Below are the minimum optical phonon frequency, Young's modulus and elastic constant C44 of 17 crystals of space group R-3m that contain oxygen. The calculations used PBEsol as implemented in the unnamed plane-wave code.

```
crystal	min. optical phonon at Γ (cm⁻¹)	Young's modulus (GPa)	C44 (GPa)
InCu3O2	74	27.9	4.5
Cu3AgO2	83	32.4	6.5
Cs2Pb2O3	-40	35.2	7.6
Cs2Sn2O3	36	43.9	10.1
Cs2Ge2O3	-42	49.9	10.2
LuCuO2	110	103.9	14.7
Ca2AuBrO2	71	61.1	17.0
InCuO2	125	101.8	18.0
AlGaAu2O4	56	177.6	31.7
LiNiO2	-226	101.5	46.8
CdCoO2	122	100.4	54.8
Mg2GaIn3O8	84	164.7	57.8
NaCoO2	197	231.7	75.5
Mg3ZnGe2O8	139	232.7	84.7
Sc2AsO	178	170.8	96.5
Hf2CO	137	308.8	131.7
Ti2CO	246	366.7	152.1
```

The Young's modulus and the elastic constant C44 tend to rise together: a higher Young's modulus usually comes with a higher elastic constant C44. LuCuO2 and CdCoO2 run counter to this tendency. The Young's modulus of LuCuO2 (103.9 GPa) exceeds that of CdCoO2 (100.4 GPa), whereas the elastic constant C44 of LuCuO2 (14.7 GPa) is lower than that of CdCoO2 (54.8 GPa). The same happens with AlGaAu2O4 and Mg2GaIn3O8: AlGaAu2O4 has the higher Young's modulus, 177.6 GPa versus 164.7 GPa, while its elastic constant C44, 31.7 GPa, is lower than that of Mg2GaIn3O8, 57.8 GPa. In the series Cs2Ge2O3 10.2 GPa, Cs2Sn2O3 10.1 GPa, Cs2Pb2O3 7.6 GPa, one element moves down its group and the elastic constant C44 falls at each step. The 4 crystals that contain copper have a mean elastic constant C44 of 10.9 GPa, the others a mean of 59.7 GPa. Of all entries, Ti2CO has the highest elastic constant C44 (152.1 GPa) and InCu3O2 the lowest elastic constant C44 (4.5 GPa).

In this table, imaginary frequencies carry a negative sign. Any such value indicates that the structure is not stable in its present form.